### Calculated longitudinal speed of sound and elastic constant C12 for crystals of space group P4/mmm

Here are 12 crystals of space group P4/mmm with their longitudinal speed of sound and elastic constant C12. These values come from PET-OMat-S calculations run in UPET.

```json
[
  {"crystal": "HgSnTeS", "longitudinal speed of sound (km/s)": 3.110, "C12 (GPa)": 37},
  {"crystal": "MnIn2Ni", "longitudinal speed of sound (km/s)": 3.755, "C12 (GPa)": 52},
  {"crystal": "CoPt", "longitudinal speed of sound (km/s)": 4.260, "C12 (GPa)": 37},
  {"crystal": "CoCu2Ag", "longitudinal speed of sound (km/s)": 4.556, "C12 (GPa)": 79},
  {"crystal": "MnFe2CoPt2", "longitudinal speed of sound (km/s)": 4.639, "C12 (GPa)": 117},
  {"crystal": "TiGa2Ag", "longitudinal speed of sound (km/s)": 4.739, "C12 (GPa)": 76},
  {"crystal": "TaVIr2", "longitudinal speed of sound (km/s)": 4.970, "C12 (GPa)": 140},
  {"crystal": "SrGaNO2", "longitudinal speed of sound (km/s)": 5.631, "C12 (GPa)": 79},
  {"crystal": "CeHfN2", "longitudinal speed of sound (km/s)": 5.637, "C12 (GPa)": 171},
  {"crystal": "Ni3PtRu4", "longitudinal speed of sound (km/s)": 5.666, "C12 (GPa)": 179},
  {"crystal": "NiRu", "longitudinal speed of sound (km/s)": 6.010, "C12 (GPa)": 186},
  {"crystal": "TiNb2N3", "longitudinal speed of sound (km/s)": 7.566, "C12 (GPa)": 273}
]
```

Although SrGaNO2 and Ni3PtRu4 nearly match in longitudinal speed of sound (5.631 km/s, 5.666 km/s), their elastic constant C12 values of 79 GPa and 179 GPa are clearly apart. On the whole, longitudinal speed of sound and elastic constant C12 rise together here. Where the longitudinal speed of sound is higher, the elastic constant C12 is usually higher as well. For TiGa2Ag and CoCu2Ag, the longitudinal speed of sound is 4.739 km/s and 4.556 km/s, and the elastic constant C12 is 76 GPa and 79 GPa. Here the crystal with the higher longitudinal speed of sound has the lower elastic constant C12, against the tendency. Averaged over the 3 crystals that contain nitrogen, the elastic constant C12 comes to 174 GPa, compared with 100 GPa for the remaining ones.